Minimum optical phonon frequency, elastic constant C12, mean nearest-neighbour distance and Young's modulus of crystals that contain silver, as calculated

Let's start with the table. It holds the minimum optical phonon frequency, elastic constant C12, mean nearest-neighbour distance and Young's modulus of 12 crystals that contain silver, all computed with PET-OMat-S in UPET.

```
crystal    structure  min. optical phonon at Γ (cm⁻¹)  C12 (GPa)  mean nearest-neighbour distance (Å)  Young's modulus (GPa)
Li2AlAg      Heusler                            123.5      41.16                                2.717                   41.5
Mg3Ag2Se4      P-43m                             36.1      41.49                                2.663                   32.3
Mn3CuAg2        P3m1                             22.9      52.90                                2.653                   94.8
In3NiAg         P3m1                             67.9      56.34                                2.736                   68.9
InCuAgPd        P3m1                             61.3      72.20                                2.721                   66.0
Ti2AlAg       I4/mmm                            150.2      78.13                                2.834                   99.4
TiAl2Ag          R3m                             70.3      88.95                                2.809                   96.4
TiTaAg2       P4/mmm                             89.8      97.01                                2.845                  113.4
TiGa2Ag        I-4m2                             93.0     103.77                                2.747                   55.9
Ni3CuAg2        P3m1                             24.1     120.67                                2.564                  123.9
AlCo2Ag      Heusler                            166.6     142.72                                2.566                  110.2
NiAgIr2         P3m1                             26.7     171.26                                2.622                  199.9
```

The elastic constant C12 and the Young's modulus mostly go up together here. Where the elastic constant C12 is higher, the Young's modulus is usually higher too. Not every pair fits. For TiGa2Ag the elastic constant C12 is 103.77 GPa and for Mn3CuAg2 it is 52.90 GPa, so TiGa2Ag is ahead there. Its Young's modulus, however, is lower: 55.9 GPa for TiGa2Ag, 94.8 GPa for Mn3CuAg2. Of all the crystals here, NiAgIr2 has the highest elastic constant C12, at 171.26 GPa, and Li2AlAg has the lowest, at 41.16 GPa. A quick split helps here: the 3 crystals that contain nickel come to 116.09 GPa in mean elastic constant C12, the others to 79.81 GPa.